Here are density of states near the Fermi level and Fermi velocity for 11 crystals of two elements. All values come from r2SCAN+rVV10 calculations run in the unnamed code. All geometries had been relaxed with PBE before this step.

| crystal | DOS within 0.2 eV of the Fermi level (states/eV per atom) | mean Fermi velocity (×10⁵ m/s) |
|---|---|---|
| Ni3Ir (R-3m) | 1.2 | 3.19 |
| ZrHf (WC type) | 0.8 | 3.68 |
| Ni2Cu (I4/mmm) | 1.1 | 2.83 |
| ScAg2 (I4/mmm) | 0.4 | 5.40 |
| Co2Cu (I4/mmm) | 0.8 | 4.28 |
| CuPt2 (I4/mmm) | 1.1 | 3.73 |
| CoRh (WC type) | 0.8 | 4.49 |
| CuIr2 (I4/mmm) | 0.9 | 3.78 |
| Ni3Sb (R-3m) | 0.9 | 2.79 |
| FeNi (P4/mmm) | 0.6 | 5.35 |
| Ni3Ru (R-3m) | 1.4 | 2.92 |

There is a general tendency for a higher Fermi velocity to come with a lower density of states near the Fermi level. Ni3Ir and Ni3Sb don't fit this. The Fermi velocity of Ni3Ir is higher (3.19 ×10⁵ m/s vs. 2.79 ×10⁵ m/s), but its density of states near the Fermi level of 1.2 states/eV per atom is higher than the 0.9 states/eV per atom of Ni3Sb. The density of states near the Fermi level of Ni3Ru is highest in the table at 1.4 states/eV per atom, while that of ScAg2 is lowest at 0.4 states/eV per atom.